Calculated mean nearest-neighbour distance, density and formation energy for crystals of space group Pm-3

For 11 crystals of space group Pm-3 we calculated the mean nearest-neighbour distance, density and formation energy with PBEsol in GPAW 26.7.0, and the results are gathered in the table below. Unlike the other columns, the mean atomic mass comes straight from the formula rather than from the calculations.

```
crystal	mean nearest-neighbour distance (Å)	mean atomic mass (u)	density (g/cm³)	formation energy (eV/atom)
AlPtMo6	2.51	99.72	10.98	-0.1926
AgPtMo6	2.55	109.83	11.90	0.1026
AlGaW6	2.55	149.97	16.37	-0.0212
Ta6ZnNi	2.59	151.22	15.33	0.0128
Nb6AlIn	2.61	87.40	8.27	-0.1040
Nb6AlPb	2.61	98.95	9.23	-0.0674
Nb6AlSb	2.64	88.27	8.40	-0.2563
Nb6SnPb	2.67	110.42	9.99	-0.0941
Zr6ZnNi	2.73	83.93	7.22	-0.1110
Zr6ZnPt	2.76	100.98	8.53	-0.3596
Zr6ZnPd	2.78	89.89	7.54	-0.2381
```

The mean nearest-neighbour distance ranges from 2.51 Å for AlPtMo6 up to 2.78 Å for Zr6ZnPd. There is a general tendency for the mean nearest-neighbour distance to be smaller in crystals whose density is higher, with some exceptions. The tendency does not hold for Nb6SnPb and Nb6AlIn. Although the density of Nb6SnPb is higher (9.99 g/cm³ against 8.27 g/cm³), its mean nearest-neighbour distance is larger than that of Nb6AlIn (2.67 Å against 2.61 Å). Ta6ZnNi and AlPtMo6 also go against the tendency. The density of Ta6ZnNi is higher at 15.33 g/cm³, compared with 10.98 g/cm³ for AlPtMo6, but its mean nearest-neighbour distance is larger, 2.59 Å against 2.51 Å. No steady trend appears in the series Zr6ZnNi 2.73 Å, Zr6ZnPd 2.78 Å, Zr6ZnPt 2.76 Å: as one element is exchanged for the next one down its group, the mean nearest-neighbour distance changes direction along the way.